### Calculated effective hole mass, band gap, mean nearest-neighbour distance and lattice thermal conductivity at 300 K for crystals of space group P-3m1

Calculated here with PBEsol in VASP 6.6.1: effective hole mass, band gap, mean nearest-neighbour distance and lattice thermal conductivity at 300 K of 10 crystals of space group P-3m1, one row per crystal.

```
crystal,hole mass (mₑ),band gap (eV),mean nearest-neighbour distance (Å),lattice thermal conductivity at 300 K (W/(m K))
MgBe2N2,0.743,4.0,1.8512,40
Sr2CaSe3,0.390,2.0,3.0313,8
Sr2CaO3,0.807,3.2,2.4939,7
CaZn2P2,0.216,0.7,2.5063,7
Ca2MgSe3,0.388,2.0,2.8426,6
SrMg2Sb2,0.235,0.9,2.9611,6
Sc2Ga3InN6,0.719,1.4,2.1715,6
Mg3P2,0.296,1.1,2.5790,3
Ca3Sb2,0.263,0.3,3.1478,2
ScAgSe2,0.233,0.4,2.7287,1
```

- Sorting by lattice thermal conductivity at 300 K roughly sorts by band gap as well, with a higher lattice thermal conductivity at 300 K usually meaning a larger band gap.
- Compared with Ca2MgSe3, CaZn2P2 has a higher lattice thermal conductivity at 300 K, 7 W/(m K) against 6 W/(m K), and nevertheless a smaller band gap, 0.7 eV against 2.0 eV.
- At the top of the range sits MgBe2N2, with a lattice thermal conductivity at 300 K of 40 W/(m K). ScAgSe2 is at the bottom with 1 W/(m K).

With PBEsol, calculated band gaps tend to come out smaller than measured values.